We calculated the band gaps of 11 crystals of space group Cmcm that contain oxygen with HSE06@PBE, using GPAW, and the results are collected in the table. Before these calculations, the structures had been relaxed with a different method, PBEsol. The mean atomic mass in the table is taken from the formula rather than from the calculations.

```json
[
  {"crystal": "WMoO6", "band gap (eV)": 1.51, "mean atomic mass (u)": 47.0},
  {"crystal": "Ca4SbPO", "band gap (eV)": 1.92, "mean atomic mass (u)": 47.0},
  {"crystal": "AgNbO3", "band gap (eV)": 2.90, "mean atomic mass (u)": 49.8},
  {"crystal": "WO3", "band gap (eV)": 3.01, "mean atomic mass (u)": 58.0},
  {"crystal": "MgSn2O5", "band gap (eV)": 3.55, "mean atomic mass (u)": 42.7},
  {"crystal": "Na2SnO3", "band gap (eV)": 3.66, "mean atomic mass (u)": 35.4},
  {"crystal": "SrAgPO4", "band gap (eV)": 3.70, "mean atomic mass (u)": 41.5},
  {"crystal": "SrLi2Nb2O7", "band gap (eV)": 3.73, "mean atomic mass (u)": 33.3},
  {"crystal": "NaICl2O2", "band gap (eV)": 4.10, "mean atomic mass (u)": 42.1},
  {"crystal": "MgZr2O5", "band gap (eV)": 6.44, "mean atomic mass (u)": 35.8},
  {"crystal": "Na2SO4", "band gap (eV)": 7.00, "mean atomic mass (u)": 20.3}
]
```

The mean atomic mass and the band gap tend to run against each other. Where the mean atomic mass is higher, the band gap is mostly smaller. NaICl2O2 does not fit this tendency: its mean atomic mass is higher than that of Na2SnO3 (42.1 u against 35.4 u), yet its band gap is larger (4.10 eV against 3.66 eV).